For 19 crystals of three elements, the following table gives the minimum optical phonon frequency, elastic constant C33 and volume per atom as calculated with PET-OMat-S in UPET 0.3.1.

```
crystal    structure  min. optical phonon at Γ (cm⁻¹)  C33 (GPa)  volume per atom (Å³)
ZnSiN2          R-3m                            85.22      371.0                   8.8
TaVRh2        P4/mmm                           106.06      334.4                  14.8
TaNbN         P4/nmm                            87.87      300.8                  13.4
Al2Cu5Rh        R-3m                            70.59      275.1                  12.7
InBiN2          R-3m                            24.29      246.9                  15.0
FeCo6Pt       P4/mmm                           117.74      206.8                  11.6
Mn3Fe5Pt2       R-3m                            80.09      202.3                  12.2
Al2CuIr       P6_3mc                            58.04      193.7                  14.8
GdGa8Ru4      I4/mmm                           -43.31      192.3                  16.3
Zr3Hf2In       P-6m2                            40.43      179.8                  23.1
Mn6SiGe       P4/mmm                           161.45      170.0                  12.0
Al3CoCu2      P4/mmm                           118.19      169.5                  12.7
Ge3Pb2C3        P3m1                            31.39      133.7                  17.6
CdRuP2           R3m                            48.81       97.3                  21.2
Fe2AsBr         R-3m                           -70.68       94.4                  18.1
SrZn2Si2       P-3m1                            28.32       82.1                  22.2
Ba2SrSi6       P-3m1                            62.38       73.6                  25.0
ScCuSe2        I-42d                            49.19       71.9                  24.6
LiAuI2           R3m                            17.39       29.7                  34.0
```

The elastic constant C33 ranges from 29.7 GPa for LiAuI2 to 371.0 GPa for ZnSiN2. Crystals with a larger volume per atom tend to have a lower elastic constant C33, though the relation is not strict. The tendency does not hold for InBiN2 and Mn6SiGe. With 15.0 Å³ against 12.0 Å³, InBiN2 has the larger volume per atom, yet its elastic constant C33 is higher: 246.9 GPa against 170.0 GPa. In the table, a negative frequency denotes an imaginary frequency, and an imaginary frequency shows that the structure is not stable in this form.